Ionisation energy, electron affinity and band gap of films with (100) faces

Logged here are 6 films with (100) faces with their ionisation energy, electron affinity and band gap, computed at the r2SCAN+D3(BJ) level using the unnamed code. The crystal structures had been relaxed beforehand with r2SCAN.

| crystal | crystal structure | film | ionisation energy (eV) | electron affinity (eV) | band gap (eV) |
|---|---|---|---|---|---|
| Sr2GaSbO6(100) | I4/m | 11.0 Å | 6.25 | 4.660 | 1.59 |
| SrBiIO2(100) | Cmcm | 8.8 Å | 5.75 | 4.380 | 1.37 |
| Cd3SeS2(100) | Imm2 | 10.4 Å | 6.12 | 4.244 | 1.87 |
| SrBiClO2(100) | Cmcm | 11.4 Å | 6.15 | 4.064 | 2.08 |
| In5Sb2P3(100) | Imm2 | 8.6 Å | 5.16 | 3.792 | 1.37 |
| BaLi2GeS4(100) | I-42m | 13.4 Å | 6.35 | 3.741 | 2.61 |

By and large, the ionisation energy rises with the band gap. Crystals whose band gap is larger tend to have an ionisation energy that is higher. Cd3SeS2(100) goes against this: its band gap is larger than that of Sr2GaSbO6(100) (1.87 eV against 1.59 eV), yet its ionisation energy is lower (6.12 eV against 6.25 eV).